**Calculated density of states near the Fermi level and density for crystals that contain scandium**

The following table gives density of states near the Fermi level and density for 14 crystals that contain scandium, as calculated by the unnamed code at the r2SCAN+rVV10 level.

```
crystal     structure  DOS within 0.2 eV of the Fermi level (states/eV per atom)  density (g/cm³)
Mg3Sc      Cu3Au type                                                      0.814              2.2
MgSc        CsCl type                                                      1.064              2.5
ScBP2           P-3m1                                                      0.238              3.3
MgSc3O          Pm-3m                                                      0.514              3.3
Sc2AlC2        I4/mmm                                                      0.505              3.4
ScAl2GaP4      P4/mmm                                                      0.248              3.6
Sc3ZnO          Pm-3m                                                      0.417              4.4
ScInGeS          P3m1                                                      0.178              4.4
Sc3CuO          Pm-3m                                                      0.958              4.4
Sc2GaC2        I4/mmm                                                      0.377              4.5
Sc3GaO          Pm-3m                                                      0.580              4.5
Sc3InO          Pm-3m                                                      0.640              5.1
ScPdSi          P-62m                                                      0.522              6.1
ScAg        CsCl type                                                      0.718              6.4
```

The largest value of density of states near the Fermi level belongs to MgSc (1.064 states/eV per atom), the smallest to ScInGeS (0.178 states/eV per atom). The values of density give no clear indication of density of states near the Fermi level here. For the 3 entries that contain magnesium, the mean density of states near the Fermi level is 0.797 states/eV per atom. It is 0.489 states/eV per atom for all other entries.